Table: change in volume per atom and distance to the site's neighbours of point defects in crystals that contain indium

This table holds change in volume per atom and distance to the site's neighbours of 9 point defects in crystals that contain indium, each computed with vdW-DF-C09 using SIESTA 5.4.2.

| crystal | crystal structure | defect | change in volume (%) | mean distance to neighbours (Å) |
|---|---|---|---|---|
| InCuO2 | P6_3/mmc | 25% Sn, −3.6% biaxial strain in the (0001) plane | 1.24 | 2.23 |
| Sc2GaIn2N5 | R3m | 20% C | 2.31 | 2.33 |
| In3SbAs2 | Cm | 8.33% Cd | −0.55 | 2.69 |
| InTe | I4/mcm | Al-doped, cell of 32 atoms | −0.66 | 2.69 |
| In4As3P | P-42m | 16.7% S, +1.6% biaxial strain in the (001) plane | 0.24 | 2.70 |
| InSb | zinc blende | Hg-doped, cell of 32 atoms | −0.36 | 2.81 |
| In4Se3S | P3m1 | 16.7% Br | −0.15 | 2.94 |
| InBr | Cmcm | Cl-doped, cell of 24 atoms | −0.88 | 3.09 |
| CaIn2 | Cmcm | 25% Pb, +1% biaxial strain in the (10-10) plane | 5.53 | 3.34 |

In this set, the distance to the site's neighbours does not follow the change in volume per atom in any clear way. CaIn2 with 25% Pb has the largest distance to the site's neighbours (3.34 Å), InCuO2 with 25% Sn the smallest (2.23 Å).